## Maximum zone-centre phonon frequency without LO shift, volume per atom and shear modulus of crystals of four elements

Here we compare 10 crystals of four elements by their maximum zone-centre phonon frequency without LO shift, volume per atom and shear modulus. All values come from calculations with SevenNet-l3i5 in SevenNet 0.13.0.

```
crystal      structure  max. phonon at Γ, no LO shift (cm⁻¹)  volume per atom (Å³)  shear modulus (GPa)
ScAlSi2O7           C2                               1060.82                10.727                   73
MnFe2Ni7Pd2       Pmm2                                274.17                11.994                   62
Al2CuHgO4        P-6m2                                730.25                11.615                   48
CaTaNO2           P4mm                                759.88                13.548                   44
Zn2In2CdO6         R3m                                615.48                14.031                   36
MgMnCo2Ag2      P2_1/m                                298.65                14.593                   35
YCd4AsO4        P4/mmm                                422.00                17.296                   29
CoPd2RuGe2       P-6m2                                249.40                14.004                   23
EuAl9PdRh        P-6m2                                452.13                18.828                   21
Hg5TeSe2S2        Imm2                                232.44                30.346                   13
```

The shear modulus ranges from 13 GPa for Hg5TeSe2S2 to 73 GPa for ScAlSi2O7. The shear modulus and the volume per atom tend to move in opposite directions: a higher shear modulus usually comes with a smaller volume per atom. The tendency does not hold for MgMnCo2Ag2 and CoPd2RuGe2. Although MgMnCo2Ag2 has a higher shear modulus (35 GPa against 23 GPa), its volume per atom is larger than that of CoPd2RuGe2 (14.593 Å³ against 14.004 Å³).